The following table contains 10 point defects in crystals that contain tungsten. For each, the maximum shift of a host atom and gap between filled and empty levels were computed with rVV10 in the unnamed code.

| crystal | crystal structure | defect | max. shift of a host atom (Å) | gap between filled and empty levels (eV) |
|---|---|---|---|---|
| W2Mo2TeS7 | P3m1 | Mo-on-W antisite (next to 6 S), cell of 36 atoms | 0.01 | 0.03 |
| W2MoS6 | Cm | H interstitial, cell of 37 atoms | 0.04 | 0.00 |
| WMoTe3S | P3m1 | Cu interstitial, cell of 25 atoms | 0.08 | 0.00 |
| WMoTe2Se2 | P3m1 | W vacancy (site 1 of 2), cell of 35 atoms | 0.17 | 0.00 |
| WMoTe4 | P-6m2 | W vacancy, cell of 23 atoms | 0.29 | 0.00 |
| W2Mo2TeSe7 | Cm | F interstitial, cell of 25 atoms | 0.30 | 0.00 |
| W2Mo2Se3S5 | P3m1 | W vacancy (next to 6 S), cell of 35 atoms | 0.33 | 0.00 |
| WMoTeSe3 | Cm | Te-on-Mo antisite (next to 5 Se and 1 Te), cell of 24 atoms | 0.37 | 0.02 |
| W4Te7Se | Cm | W vacancy (site 2 of 4), cell of 23 atoms | 0.38 | 0.00 |
| W4Te3Se5 | Cm | W vacancy (site 4 of 4), cell of 23 atoms | 0.39 | 0.00 |

No crystal in the table exceeds the maximum shift of a host atom of the W vacancy in W4Te3Se5, which is 0.39 Å, and none falls below that of the Mo-on-W antisite in W2Mo2TeS7, which is 0.01 Å. Sorting the crystals by gap between filled and empty levels does not bring out any consistent trend in the maximum shift of a host atom. Among the crystals in the table, 6 contain selenium. Their mean maximum shift of a host atom is 0.32 Å, while that of the rest is 0.10 Å.